### Magnesium vacancies: outward shift of the neighbours, defect formation energy and maximum shift of a host atom

Listed below are 6 magnesium vacancies with their outward shift of the neighbours, defect formation energy and maximum shift of a host atom, as calculated with PET-OMat-S in UPET.

```json
[
  {"crystal": "Mg3AlPt2", "crystal structure": "Fd-3m", "defect": "Mg vacancy, cell of 23 atoms", "mean outward shift of neighbours (Å)": -0.030, "defect formation energy (eV)": 1.813, "max. shift of a host atom (Å)": 0.09},
  {"crystal": "Mg3Cu2As2Te", "crystal structure": "P4/mmm", "defect": "Mg vacancy (6-fold site), cell of 31 atoms", "mean outward shift of neighbours (Å)": 0.035, "defect formation energy (eV)": 0.795, "max. shift of a host atom (Å)": 0.17},
  {"crystal": "LiMg14Zr", "crystal structure": "Amm2", "defect": "Mg vacancy (site 1 of 7), cell of 31 atoms", "mean outward shift of neighbours (Å)": -0.020, "defect formation energy (eV)": 0.794, "max. shift of a host atom (Å)": 0.04},
  {"crystal": "Mg3Zn5S8", "crystal structure": "Pm", "defect": "Mg vacancy (site 3 of 3), cell of 31 atoms", "mean outward shift of neighbours (Å)": 0.009, "defect formation energy (eV)": 5.282, "max. shift of a host atom (Å)": 0.18},
  {"crystal": "Mg2Sn", "crystal structure": "antifluorite", "defect": "Mg vacancy, cell of 23 atoms", "mean outward shift of neighbours (Å)": -0.015, "defect formation energy (eV)": 0.823, "max. shift of a host atom (Å)": 0.07},
  {"crystal": "MgZn2CdTe4", "crystal structure": "P-4m2", "defect": "Mg vacancy, cell of 31 atoms", "mean outward shift of neighbours (Å)": -0.156, "defect formation energy (eV)": 3.167, "max. shift of a host atom (Å)": 0.16}
]
```

Crystals with a larger maximum shift of a host atom tended to have a higher defect formation energy as well. The tendency did not hold for the Mg vacancy in Mg3Cu2As2Te and the Mg vacancy in Mg3AlPt2. With a larger maximum shift of a host atom (0.17 Å against 0.09 Å), the Mg vacancy in Mg3Cu2As2Te nevertheless had the lower defect formation energy of the two (0.795 eV against 1.813 eV). The maximum shift of a host atom ranged from 0.04 Å for the Mg vacancy in LiMg14Zr to 0.18 Å for the Mg vacancy in Mg3Zn5S8.